Table 1 gives calculated values of mean nearest-neighbour distance and density for 9 crystals that contain antimony. The calculations used rev-vdW-DF2 and were run in VASP. Unlike the other columns, the mean atomic mass comes from the formula alone.

| crystal | structure | mean atomic mass (u) | mean nearest-neighbour distance (Å) | density (g/cm³) |
|---|---|---|---|---|
| Bi5SbTe4S5 | Cm | 122.49 | 2.86 | 6.82 |
| B2SbN3 | R-3c | 30.90 | 1.59 | 4.74 |
| B3Sb2N5 | Fmm2 | 34.60 | 1.58 | 4.68 |
| Ge2Bi3SbTe8 | Cm | 136.77 | 3.01 | 6.92 |
| NbSn2SbO6 | Pmm2 | 54.81 | 2.04 | 5.70 |
| BSbN2 | C2/m | 40.15 | 1.72 | 5.46 |
| GaBSbAs | R3m | 69.30 | 2.27 | 5.66 |
| Sb2Te3 | R-3m | 125.26 | 3.06 | 6.37 |
| GaB3Sb2N2 | Pmm2 | 46.71 | 1.70 | 4.71 |

Across the table, the density is highest for Ge2Bi3SbTe8 and lowest for B3Sb2N5. The two values are 6.92 g/cm³ and 4.68 g/cm³. Where the density is higher, the mean nearest-neighbour distance is usually larger as well. A counterexample is found in Bi5SbTe4S5 and Sb2Te3. With 6.82 g/cm³ against 6.37 g/cm³, Bi5SbTe4S5 has the higher density. With 2.86 Å against 3.06 Å, its mean nearest-neighbour distance is still smaller than that of Sb2Te3. Averaged over the 3 crystals that contain tellurium, the density is 6.70 g/cm³. For the rest of the table the mean is 5.16 g/cm³.